### A look at crystals that contain strontium through their elastic constant C44 and band gap

Using VASP and the PBEsol method, we computed the elastic constant C44 and band gap for 11 crystals that contain strontium, and the table gathers them in one place. Only the mean atomic mass does not come from the calculations, since it is determined by the formula.

```
crystal	C44 (GPa)	band gap (eV)	mean atomic mass (u)
BaSrTiSnO6 (F-43m)	100.4	3.1	48.75
SrHF (P4/nmm)	28.8	2.7	35.88
SrS (rock salt)	26.1	2.3	59.84
Sr2TiO4 (I4/mmm)	69.7	2.0	41.01
Sr2NCl (R-3m)	30.2	1.8	56.17
Sr2HN (R-3m)	25.4	1.7	47.56
Sr4Te3Se (Pm-3m)	15.9	1.6	101.53
SrMg2N2 (P4mm)	6.9	1.2	32.85
Sr2Ti2P2OF2 (I4/mmm)	45.0	0.0	42.99
Sr2AlBiO6 (P4/mmm)	85.4	0.0	50.72
SrHf2CdO6 (Fm-3m)	65.0	0.0	65.30
```

Knowing the elastic constant C44 of a crystal here tells us little about its band gap. The 5 crystals that contain oxygen have a mean elastic constant C44 of 73.1 GPa, while the rest average 22.2 GPa. Of all the crystals in the table, BaSrTiSnO6 has the highest elastic constant C44, at 100.4 GPa, and SrMg2N2 has the lowest, at 6.9 GPa.